Calculated with PBE in VASP, the density and volume per atom of 14 crystals of the Cu3Au type that contain germanium are collected in the table below. From the formula alone follows the mean atomic mass, which is therefore not a calculated quantity.

```json
[
  {"crystal": "Ba3Ge", "mean atomic mass (u)": 121, "density (g/cm³)": 4.919, "volume per atom (Å³)": 40.9},
  {"crystal": "HgGe3", "mean atomic mass (u)": 105, "density (g/cm³)": 8.241, "volume per atom (Å³)": 21.1},
  {"crystal": "CsGe3", "mean atomic mass (u)": 88, "density (g/cm³)": 5.284, "volume per atom (Å³)": 27.6},
  {"crystal": "Y3Ge", "mean atomic mass (u)": 85, "density (g/cm³)": 5.425, "volume per atom (Å³)": 26.0},
  {"crystal": "CdGe3", "mean atomic mass (u)": 83, "density (g/cm³)": 6.653, "volume per atom (Å³)": 20.6},
  {"crystal": "PdGe3", "mean atomic mass (u)": 81, "density (g/cm³)": 7.598, "volume per atom (Å³)": 17.7},
  {"crystal": "GeSe3", "mean atomic mass (u)": 77, "density (g/cm³)": 6.119, "volume per atom (Å³)": 21.0},
  {"crystal": "GaGe3", "mean atomic mass (u)": 72, "density (g/cm³)": 6.098, "volume per atom (Å³)": 19.6},
  {"crystal": "ZnGe3", "mean atomic mass (u)": 71, "density (g/cm³)": 6.285, "volume per atom (Å³)": 18.7},
  {"crystal": "CuGe3", "mean atomic mass (u)": 70, "density (g/cm³)": 6.722, "volume per atom (Å³)": 17.4},
  {"crystal": "NiGe3", "mean atomic mass (u)": 69, "density (g/cm³)": 6.967, "volume per atom (Å³)": 16.5},
  {"crystal": "VGe3", "mean atomic mass (u)": 67, "density (g/cm³)": 6.627, "volume per atom (Å³)": 16.8},
  {"crystal": "Ni3Ge", "mean atomic mass (u)": 62, "density (g/cm³)": 9.002, "volume per atom (Å³)": 11.5},
  {"crystal": "BeGe3", "mean atomic mass (u)": 57, "density (g/cm³)": 5.544, "volume per atom (Å³)": 17.0}
]
```

Of all entries, Ba3Ge shows the largest volume per atom and Ni3Ge the smallest, with 40.9 Å³ and 11.5 Å³ respectively. Crystals with a higher mean atomic mass mostly have a larger volume per atom as well. With a mean atomic mass of 81 u, PdGe3 exceeds GaGe3 (72 u) in this respect, yet the volume per atom of PdGe3, 17.7 Å³, is smaller than that of GaGe3, 19.6 Å³. For ZnGe3 18.7 Å³, CdGe3 20.6 Å³, HgGe3 21.1 Å³, which differ only in one element taken further down its group, the volume per atom goes up at each step.